This table holds the work function, energy above the bulk and layer spacing of 6 sheets that contain selenium, calculated with LDA in CP2K.

```
crystal        form  work function (eV)  energy above the bulk (J/m²)  layer spacing (Å)
CoMoSe2S2  2 layers                4.84                           0.4               5.83
ZrTiSe4    2 layers                5.52                           0.3               5.94
CuSe       2 layers                4.97                           0.3               6.45
NiSe       4 layers                4.75                           0.6               5.19
ZrTeSe     3 layers                5.17                           0.2               6.37
MoSe2      4 layers                5.13                           0.2               6.37
```

As a rule in this table, a larger layer spacing goes together with a lower energy above the bulk. CuSe and ZrTeSe go against this. CuSe has the larger layer spacing of the two, 6.45 Å compared with 6.37 Å, but its energy above the bulk, 0.3 J/m², is higher than the 0.2 J/m² of ZrTeSe.